The following table gives transverse speed of sound and band gap for 12 crystals with the zinc-blende structure. These are calculated values, obtained with VASP 6.6.1 at the optB86b-vdW level.

```json
[
  {"crystal": "GaAs", "transverse speed of sound (km/s)": 2.801, "band gap (eV)": 0.2},
  {"crystal": "AlP", "transverse speed of sound (km/s)": 4.491, "band gap (eV)": 1.6},
  {"crystal": "GaN", "transverse speed of sound (km/s)": 4.166, "band gap (eV)": 1.7},
  {"crystal": "InN", "transverse speed of sound (km/s)": 2.716, "band gap (eV)": 0.0},
  {"crystal": "AlN", "transverse speed of sound (km/s)": 6.145, "band gap (eV)": 3.3},
  {"crystal": "AlAs", "transverse speed of sound (km/s)": 3.267, "band gap (eV)": 1.5},
  {"crystal": "AlSb", "transverse speed of sound (km/s)": 2.617, "band gap (eV)": 1.2},
  {"crystal": "CdTe", "transverse speed of sound (km/s)": 1.486, "band gap (eV)": 0.6},
  {"crystal": "ScN", "transverse speed of sound (km/s)": 3.577, "band gap (eV)": 2.4},
  {"crystal": "TaC", "transverse speed of sound (km/s)": 2.641, "band gap (eV)": 0.0},
  {"crystal": "CdSe", "transverse speed of sound (km/s)": 1.574, "band gap (eV)": 0.4},
  {"crystal": "SiC", "transverse speed of sound (km/s)": 7.632, "band gap (eV)": 1.4}
]
```

A larger band gap tends to go with a higher transverse speed of sound, although not in every case. Compare ScN with SiC: band gap 2.4 eV against 1.4 eV, transverse speed of sound 3.577 km/s against 7.632 km/s. Here the larger band gap comes with a lower transverse speed of sound, contrary to the tendency. The transverse speed of sound decreases steadily down the group: AlN 6.145 km/s, GaN 4.166 km/s, InN 2.716 km/s.